Table of gap between filled and empty levels and maximum atomic spin moment, calculated with HSE06@PBE in GPAW, covering 12 point defects in crystals that contain germanium. These calculations use geometries relaxed earlier with PBEsol.

```
crystal,crystal structure,defect,gap between filled and empty levels (eV),max. spin moment of an atom (μB)
Si3GeO8,C2/m,4.17% N,3.1,0.293
Li2ZnGeO4,Pc,6.25% N,2.5,0.278
GeC3O8,C2,6.25% N,2.3,0.278
Ge3N4,I-43d,6.25% C,2.2,0.235
Si3Ge2SnN8,Pm,6.25% C,2.0,0.233
Zr2SiGeO8,P-4m2,"Sb-doped, cell of 24 atoms",1.9,0.181
MgGeN2,Pna2_1,"C-doped, cell of 32 atoms",1.7,0.212
SiGe2SnO8,C2,"Sb-doped, cell of 24 atoms",1.2,0.183
Na2GeO3,Cmc2_1,"Sb-doped, cell of 36 atoms",1.2,0.152
GeO2,P3_121,"B-doped, cell of 27 atoms",1.0,0.143
MgGa2GeN4,I-4,"Mg vacancy, cell of 31 atoms",0.9,0.178
Si2GeN4,P2_1/m,"Se-doped, cell of 28 atoms",0.9,0.186
```

Most crystals with a larger maximum atomic spin moment have a larger gap between filled and empty levels too, but the trend is not strict. Against the trend, Se-doped Si2GeN4 has a gap between filled and empty levels of 0.9 eV, smaller than the 1.2 eV of Sb-doped Na2GeO3, even though its maximum atomic spin moment of 0.186 μB is larger than the 0.152 μB of Sb-doped Na2GeO3. Si3GeO8 with 4.17% N has the largest maximum atomic spin moment, at 0.293 μB. B-doped GeO2 has the smallest, at 0.143 μB. Sb-doped Zr2SiGeO8 and the Mg vacancy in MgGa2GeN4 have nearly the same maximum atomic spin moment (0.181 μB and 0.178 μB) but clearly different gaps between filled and empty levels (1.9 eV and 0.9 eV).